Fermi velocity and density of states near the Fermi level across crystals with the rock-salt structure

14 crystals with the rock-salt structure listed. Their Fermi velocity and density of states near the Fermi level were calculated with SCAN, run in GPAW 26.7.0. Before these runs, all structures were relaxed with PBEsol. The mean atomic mass column comes from the formula, not from the calculations.

```
crystal  mean atomic mass (u)  mean Fermi velocity (×10⁵ m/s)  DOS within 0.2 eV of the Fermi level (states/eV per atom)
ScSe                    61.96                           7.005                                                      0.565
TiN                     30.94                           7.516                                                      0.395
SnAs                    96.82                          15.940                                                      0.294
ZrN                     52.62                          10.629                                                      0.316
CoSi                    43.51                           5.110                                                      0.627
ScS                     38.51                           7.842                                                      0.486
YS                      60.48                           9.312                                                      0.421
NbC                     52.46                           8.626                                                      0.346
NbN                     53.46                           8.901                                                      0.453
TaC                     96.48                          10.056                                                      0.301
LaSe                   108.94                           7.338                                                      0.560
CuS                     47.80                           7.980                                                      0.491
InAs                    94.87                           8.555                                                      0.532
HfN                     96.25                          11.299                                                      0.291
```

The Fermi velocity of SnAs is the highest here, 15.940 ×10⁵ m/s. That of CoSi is the lowest, 5.110 ×10⁵ m/s. As Fermi velocity goes up, density of states near the Fermi level mostly goes down. A few rows do not fit. One case that does not fit: InAs against TiN. The Fermi velocity of InAs is higher (8.555 ×10⁵ m/s against 7.516 ×10⁵ m/s). Its density of states near the Fermi level is higher (0.532 states/eV per atom against 0.395 states/eV per atom). Another exception: YS against NbC. The Fermi velocity of YS is higher, 9.312 ×10⁵ m/s against 8.626 ×10⁵ m/s. Its density of states near the Fermi level is still higher, 0.421 states/eV per atom against 0.346 states/eV per atom. Fermi velocity is almost equal for NbC and InAs, at 8.626 ×10⁵ m/s and 8.555 ×10⁵ m/s. But density of states near the Fermi level is 0.346 states/eV per atom for NbC and 0.532 states/eV per atom for InAs. Fermi velocity along one group of the periodic table: TiN 7.516 ×10⁵ m/s, ZrN 10.629 ×10⁵ m/s, HfN 11.299 ×10⁵ m/s. Steady rise.